The table lists the calculated Young's modulus, Poisson's ratio and longitudinal speed of sound of 11 crystals of three elements. All values were obtained with r2SCAN in the unnamed code.

\begin{tabular}{lrrrr}
\hline
crystal & structure & Young's modulus (GPa) & Poisson's ratio & longitudinal speed of sound (km/s) \\
\hline
BaCd2P2 & P-3m1 & 86.64 & 0.2425 & 4.330 \\
ScAl3O6 & R3 & 322.70 & 0.2646 & 9.980 \\
AlRuO3 & cubic perovskite & 294.15 & 0.2709 & 7.882 \\
HfTa3C4 & Pm-3m & 570.93 & 0.1997 & 6.726 \\
Al3AsP2 & Imm2 & 124.23 & 0.2578 & 7.311 \\
ReTeS & F-43m & 120.26 & 0.2506 & 4.046 \\
Rb2SeBr6 & Fm-3m & 19.25 & 0.2683 & 2.438 \\
LiGaTe2 & I-42d & 37.52 & 0.2900 & 3.275 \\
NbWMo2 & P2/m & 299.10 & 0.3073 & 5.853 \\
GaInP2 & R3m & 107.85 & 0.2618 & 5.455 \\
CsRb3F4 & Pm-3m & 33.40 & 0.3052 & 3.350 \\
\hline
\end{tabular}

The Young's modulus ranges from 19.25 GPa for Rb2SeBr6 to 570.93 GPa for HfTa3C4. The longitudinal speeds of sound and Young's moduli in the table are broadly correlated: crystals with a higher longitudinal speed of sound mostly show a higher Young's modulus.

One deviation from the trend is found when AlRuO3 is compared with HfTa3C4: with a higher longitudinal speed of sound (7.882 km/s against 6.726 km/s), AlRuO3 nevertheless has a Young's modulus that is lower (294.15 GPa against 570.93 GPa). Another deviation is observed for Al3AsP2 and NbWMo2. The higher longitudinal speed of sound is obtained for Al3AsP2 (7.311 km/s, against 5.853 km/s for NbWMo2), but the Young's modulus of Al3AsP2, 124.23 GPa, is lower than the value of 299.10 GPa obtained for NbWMo2.